Here we look at 8 point defects in crystals that contain silicon. Their change in volume per atom, distance to the site's neighbours, substitution energy and density of states near the Fermi level, as listed below, are results of calculations with PBEsol, performed in VASP.

```
crystal,crystal structure,defect,change in volume (%),mean distance to neighbours (Å),substitution energy (eV),DOS within 0.4 eV of the Fermi level (states/eV per atom)
PdSi,Pnma,"Ag-doped, cell of 32 atoms",0.8,2.69,1.965,0.289
Si3Ge3C2,P3m1,"Al-doped, cell of 32 atoms",1.2,2.10,-1.411,0.216
SrAg2Si2,I4/mmm,"Ba-doped, cell of 25 atoms",1.4,3.37,0.246,0.312
CoNi3Si8,Pmmm,"Sb-doped, cell of 24 atoms",4.5,2.45,2.007,0.257
Hf2SiAs3,P-4m2,"Ge-doped, cell of 24 atoms",-0.2,2.67,0.200,0.281
Ti2Pd3Si2,R3m,"Hf-doped, cell of 28 atoms",1.1,2.85,-0.210,0.442
WSi2,I4/mmm,"Ti-doped, +2% biaxial strain in the (001) plane, cell of 27 atoms",0.3,2.64,-0.429,0.214
PdPtSi,C2/m,"Au-doped, cell of 24 atoms",1.1,2.71,1.209,0.323
```

The density of states near the Fermi level ranges from 0.214 states/eV per atom for Ti-doped WSi2 to 0.442 states/eV per atom for Hf-doped Ti2Pd3Si2. When we compare distance to the site's neighbours and density of states near the Fermi level, we find that the two tend to rise together: a larger distance to the site's neighbours mostly goes with a higher density of states near the Fermi level.

Not every crystal fits this picture. For Ba-doped SrAg2Si2 the distance to the site's neighbours is 3.37 Å, which is larger than the 2.85 Å of Hf-doped Ti2Pd3Si2, but for Hf-doped Ti2Pd3Si2 the density of states near the Fermi level is 0.442 states/eV per atom, and that of Ba-doped SrAg2Si2, 0.312 states/eV per atom, is lower. Averaged over the 3 crystals that contain palladium, the density of states near the Fermi level comes to 0.351 states/eV per atom, compared with 0.256 states/eV per atom for the others.